### Table of densities for crystals that contain oxygen

Below are 9 crystals that contain oxygen. Their densities were computed at the LDA level with ABINIT 10.8.3. Note on the mass column: it comes from the formula alone, not from the calculations.

| crystal | mean atomic mass (u) | density (g/cm³) |
|---|---|---|
| SiO2 (P3_221) | 20.03 | 2.7 |
| TiOF2 (P4/mmm) | 25.47 | 3.1 |
| BAsO4 (I-4) | 24.95 | 3.7 |
| ZrTi3O8 (P2/m) | 30.23 | 4.7 |
| SnSO (P2_13) | 55.59 | 6.0 |
| ZrGe3O8 (P2/m) | 36.43 | 6.1 |
| GeSnO4 (Cmmm) | 42.56 | 6.7 |
| WO3 (ReO3 type) | 57.96 | 7.2 |
| HgPbO2 (R-3m) | 109.95 | 9.4 |

The density ranges from 2.7 g/cm³ for SiO2 to 9.4 g/cm³ for HgPbO2. So HgPbO2 has the highest value, and SiO2 has the lowest. The mean atomic mass and the density go roughly hand in hand here. A higher mean atomic mass generally comes with a higher density. TiOF2 and BAsO4 run against this tendency. Although TiOF2 has the higher mean atomic mass (25.47 u, compared with 24.95 u for BAsO4), its density of 3.1 g/cm³ is lower than the 3.7 g/cm³ of BAsO4. The atoms of TiOF2 are heavier than those of BAsO4. Even so, TiOF2 is less dense. Its atoms take up more room, 13.468 Å³ per atom against 11.061 Å³. Density is mean atomic mass divided by volume per atom, and here the volume wins.

LDA usually gives volumes slightly smaller than measured. The densities are therefore slightly too high.